Crystals that contain aluminium and their calculated elastic constant C44 and volume per atom

We computed the elastic constant C44 and volume per atom of 11 crystals that contain aluminium with PET-OMat-S in UPET. The values are listed below. The mean atomic mass in the table is not a result of the calculations. It follows directly from the chemical formula.

```
crystal     structure  mean atomic mass (u)  C44 (GPa)  volume per atom (Å³)
Al2Ga3BN6        P3m1                    30      110.4                 10.27
InAlN2         P4/mmm                    42      165.3                 11.02
AlCo6Mo        P4/mmm                    60      146.9                 11.35
AlCuPt2          P3m1                   120       39.0                 14.51
TaAlRu2       Heusler                   103      118.6                 14.78
Al2CuIr        P6_3mc                    77       33.2                 14.83
Al2Sn          P6_222                    58        3.4                 21.34
AlGa5As2P4       P3m1                    54       34.7                 22.17
AlGa2SbP2        P3m1                    58       32.2                 23.65
Al4CdAs4Se        R3m                    60       29.0                 24.58
Al2In3Sb4N        R3m                    90       18.8                 29.73
```

Looking down the table, one sees that the volume per atom mostly runs opposite to the elastic constant C44: crystals with a higher elastic constant C44 usually have a smaller volume per atom. AlCo6Mo is an exception to this trend: its elastic constant C44 is higher than that of Al2Ga3BN6 (146.9 GPa against 110.4 GPa), yet its volume per atom is larger (11.35 Å³ against 10.27 Å³). The elastic constant C44 is highest for InAlN2 (165.3 GPa) and lowest for Al2Sn (3.4 GPa).